Crystals of space group P2 that contain oxygen: lattice parameter a, formation energy and band gap

Listed are 11 crystals of space group P2 that contain oxygen with their lattice parameter a, formation energy and band gap, as calculated with r2SCAN in the unnamed code.

```
crystal,a (Å),formation energy (eV/atom),band gap (eV)
In3Ag5O4,4.69,-0.35,0.000
Na5In3O4,4.22,-1.14,0.000
SiSn3O8,4.57,-2.03,2.473
SiGeSn2O8,4.51,-2.05,2.899
HfSn3O8,4.80,-2.32,3.030
SiGeO4,5.53,-2.38,5.109
MgMnW2O8,4.73,-2.48,1.624
HfSiSn2O8,4.63,-2.49,3.235
HfTi2SnO8,5.46,-3.03,3.545
Hf2TiSnO8,5.55,-3.14,3.570
Hf3SnO8,4.88,-3.29,4.412
```

The band gap averages 3.309 eV among the 7 crystals that contain tin and 1.683 eV among the rest. Crystals with a higher formation energy generally have a smaller band gap. SiGeO4 departs from this: its formation energy is higher than that of HfTi2SnO8 (-2.38 eV/atom against -3.03 eV/atom), yet its band gap is larger (5.109 eV against 3.545 eV). The tendency likewise fails for SiGeSn2O8 and MgMnW2O8, since SiGeSn2O8 combines the higher formation energy, -2.05 eV/atom against -2.48 eV/atom, with a larger band gap, 2.899 eV against 1.624 eV.

The calculations do not establish whether all of these crystals can be made, and some of them exist only on paper.